For 9 potassium-doped crystals, the maximum gap near the Fermi level, distance to the site's neighbours and substitution energy were calculated with r2SCAN, using VASP 6.6.1, and the results are collected in the table.

| crystal | crystal structure | defect | max. gap near the Fermi level (eV) | mean distance to neighbours (Å) | substitution energy (eV) |
|---|---|---|---|---|---|
| BaSrZrGeO6 | F-43m | K-doped, cell of 40 atoms | 4.75 | 2.849 | 4.6 |
| Sr3AlO4F | I4/mcm | K-doped, cell of 36 atoms | 4.95 | 2.960 | 4.1 |
| Cs2NaLaCl6 | Fm-3m | K-doped, cell of 40 atoms | 5.31 | 2.848 | 0.2 |
| Rb2TeBr6 | Fm-3m | K-doped, cell of 36 atoms | 2.14 | 3.817 | 0.2 |
| CsRbH2 | P4/mmm | K-doped, cell of 32 atoms | 2.78 | 3.132 | 0.1 |
| RbScCdN2 | P-4m2 | K-doped, cell of 30 atoms | 0.66 | 3.119 | 0.0 |
| Na5BrCl4 | R-3m | K-doped, cell of 30 atoms | 5.03 | 3.049 | 0.0 |
| NaAlI4 | Pnma | K-doped, cell of 24 atoms | 4.10 | 3.536 | -0.6 |
| LiGa2AgTe4 | I-4 | K-doped, cell of 32 atoms | 1.49 | 3.155 | -0.7 |

- Crystals with a larger distance to the site's neighbours tend to have a smaller maximum gap near the Fermi level.
- Compare K-doped NaAlI4 with K-doped RbScCdN2: although K-doped NaAlI4 has the larger distance to the site's neighbours, 3.536 Å as opposed to 3.119 Å, its maximum gap near the Fermi level (4.10 eV) is larger than that of K-doped RbScCdN2 (0.66 eV).
- Close agreement in distance to the site's neighbours between K-doped CsRbH2 and K-doped RbScCdN2, at 3.132 Å and 3.119 Å, is not matched in maximum gap near the Fermi level, which comes to 2.78 eV and 0.66 eV respectively.

All defects considered here are neutral. Their energies refer to atoms exchanged with the pure elements.